The following table contains calculated values of electron affinity and minimum direct gap for 12 sheets that contain germanium. The calculations were carried out in VASP 6.6.1 with HSE06. For the relaxation of the crystal structures, which was done before these calculations, PBE had been used.

```
crystal    electron affinity (eV)  minimum direct gap (eV)
GeSn2S6                     5.177                    2.370
GeO2                        4.969                    4.985
Sc2Ge2S5                    4.828                    1.503
Ge2Sb2S5                    4.796                    1.043
GeBiSbS4                    4.747                    1.714
GeBiSbSe4                   4.676                    1.416
GeSe2                       4.100                    1.801
GeTe                        3.210                    1.159
Ge2SeS                      3.081                    1.951
GePbO2                      1.913                    3.698
SrGeO2                      0.972                    3.174
BaGeO2                      0.941                    2.781
```

In this table, electron affinity and minimum direct gap are not related in any clear way. The 4 crystals that contain oxygen have a mean minimum direct gap of 3.659 eV. For the others, a mean of 1.620 eV is found.